# Table of elastic constant C12 and elastic constant C11 for crystals that contain calcium

In the following table you will find 10 crystals that contain calcium together with their elastic constant C12 and elastic constant C11. All of these numbers were calculated with PBE in SIESTA 5.4.2.

| crystal | C12 (GPa) | C11 (GPa) |
|---|---|---|
| CaLa (CsCl type) | 22.3 | 35.38 |
| CaCu5 (P6/mmm) | 61.0 | 130.62 |
| CaCuO2 (P4/mmm) | 145.5 | 286.70 |
| BaCa3 (Fm-3m) | 14.2 | 21.68 |
| CaPd5 (P6/mmm) | 80.5 | 173.71 |
| CaMn2AsP (P3m1) | 44.5 | 101.17 |
| CaRuO3 (cubic perovskite) | 94.7 | 320.21 |
| CaO (rock salt) | 57.7 | 213.86 |
| CaZnO2 (P-6m2) | 111.8 | 142.81 |
| CaMgH4 (P4/mmm) | 38.5 | 85.25 |

I find the highest elastic constant C11 for CaRuO3, 320.21 GPa, and the lowest for BaCa3, 21.68 GPa. A higher elastic constant C12 usually goes with a higher elastic constant C11 here.

CaZnO2 and CaO go against this: with 111.8 GPa against 57.7 GPa, CaZnO2 has the higher elastic constant C12, while its elastic constant C11 (142.81 GPa) is lower than that of CaO (213.86 GPa). If I take the 4 crystals that contain oxygen, their elastic constants C11 average 240.89 GPa. For the rest of the table the average is 91.30 GPa.